Below, 21 crystals that contain niobium are listed together with their elastic constant C44 and mean nearest-neighbour distance, which were obtained from MACE-MPA-0 calculations in MACE.

| crystal | C44 (GPa) | mean nearest-neighbour distance (Å) |
|---|---|---|
| HfNbSiGeO8 (I-4m2) | 78.7 | 1.773 |
| TiNb2GeC4 (P3m1) | 44.2 | 2.015 |
| NbGaC2 (R3m) | 31.1 | 2.047 |
| NbCr2WN2 (P4/nmm) | 74.4 | 2.066 |
| Li2TaNbO6 (P4/m) | 65.7 | 2.072 |
| NaNb2BiO6 (P4mm) | 24.1 | 2.106 |
| Sr3NbGaO7 (I4mm) | 53.0 | 2.111 |
| Zr2NbAl3N6 (P3m1) | 122.1 | 2.129 |
| TaNb4N5 (I4/mmm) | 41.4 | 2.186 |
| Ta4NbMoC2N4 (P3m1) | 63.9 | 2.215 |
| ZrTaNb2N4 (P3m1) | 156.8 | 2.219 |
| ZrHfNbN3 (I4mm) | 80.8 | 2.227 |
| BaSrNb2O6 (Fm-3m) | 54.8 | 2.228 |
| Nb2NiRuSi2 (R-3m) | 51.8 | 2.471 |
| NbPdSi (P-62m) | 128.9 | 2.511 |
| NbW4Si9Ge (I4mm) | 163.7 | 2.618 |
| NbNiMo2 (Heusler) | 76.5 | 2.694 |
| NbRe2 (CdI2 type) | 6.1 | 2.725 |
| TiTaNbRu9 (P4mm) | 118.2 | 2.737 |
| NbWGe4 (P4/mmm) | 110.9 | 2.741 |
| Nb5Mo3 (P4/mmm) | 22.1 | 2.784 |

For NbW4Si9Ge an elastic constant C44 of 163.7 GPa was obtained, the highest in the set, and for NbRe2 one of 6.1 GPa, the lowest. In this set, the elastic constant C44 and the mean nearest-neighbour distance appear to be unrelated.